This table holds 9 point defects in crystals that contain yttrium. Each row gives the maximum atomic spin moment and gap between filled and empty levels, calculated with PBE in GPAW.

| crystal | crystal structure | defect | max. spin moment of an atom (μB) | gap between filled and empty levels (eV) |
|---|---|---|---|---|
| YInN2 | Imm2 | Cd-doped, cell of 32 atoms | 0.053 | 0.000 |
| Y2CBrN3 | Cmmm | 8.33% O | 0.060 | 0.099 |
| Y2O3 | R-3c | Hg-doped, cell of 30 atoms | 0.105 | 0.000 |
| LaYAl2O6 | Imm2 | Pb-doped, cell of 40 atoms | 0.250 | 0.173 |
| YAlO3 | R3 | 8.33% P | 0.263 | 0.343 |
| LaYNb2O8 | C2 | La-on-Nb antisite (site 2 of 2), cell of 24 atoms | 0.292 | 0.377 |
| Y2TaNbO8 | C2 | Nb interstitial, cell of 25 atoms | 0.303 | 0.248 |
| YTaSi2O8 | I-4m2 | H interstitial, cell of 37 atoms | 0.333 | 0.000 |
| Na3CaYSe4 | P-43m | Ti-doped, cell of 36 atoms | 0.780 | 0.000 |

The mean gap between filled and empty levels is 0.190 eV for the 6 crystals that contain oxygen and 0.033 eV for all others. We find no clear link between the gap between filled and empty levels and the maximum atomic spin moment in these crystals.